## Results for silicon-doped crystals that contain germanium: substitution energy, density of states near the Fermi level, change in volume per atom and distance to the site's neighbours

Here are 6 silicon-doped crystals that contain germanium. For each one we give the substitution energy, density of states near the Fermi level, change in volume per atom and distance to the site's neighbours, calculated with PBEsol in GPAW 26.7.0.

| crystal | crystal structure | defect | substitution energy (eV) | DOS within 0.4 eV of the Fermi level (states/eV per atom) | change in volume (%) | mean distance to neighbours (Å) |
|---|---|---|---|---|---|---|
| CaGaGe | P6_3/mmc | Si-doped, cell of 36 atoms | 0.3 | 0.204 | -0.332 | 2.4992 |
| Ge3Sn | R3m | Si-doped, +0.5% biaxial strain in the (0001) plane, cell of 28 atoms | 0.1 | 0.086 | -0.238 | 2.4685 |
| Ge | diamond | Si-doped, cell of 32 atoms | 0.1 | 0.036 | -0.461 | 2.4192 |
| SrPd2Ge2 | I4/mmm | Si-doped, cell of 25 atoms | -0.1 | 0.544 | -0.733 | 2.4526 |
| PdGe | Pnma | Si-doped, cell of 32 atoms | -0.2 | 0.281 | -0.466 | 2.6058 |
| Ge7C | P-43m | Si-doped, cell of 32 atoms | -2.6 | 0.075 | 3.076 | 2.4619 |

The density of states near the Fermi level and the change in volume per atom mostly move in opposite directions here. Where the density of states near the Fermi level is higher, the change in volume per atom is usually smaller. Compare Si-doped Ge3Sn with Si-doped Ge. The density of states near the Fermi level is 0.086 states/eV per atom for Si-doped Ge3Sn and 0.036 states/eV per atom for Si-doped Ge. By the tendency, you would expect the opposite of what we find: the change in volume per atom of Si-doped Ge3Sn is larger, -0.238 % against -0.461 %. The largest change in volume per atom belongs to Si-doped Ge7C (3.076 %). The smallest change in volume per atom belongs to Si-doped SrPd2Ge2 (-0.733 %). A note on the defects: they carry no charge, and their energies assume atoms are exchanged with the pure elements.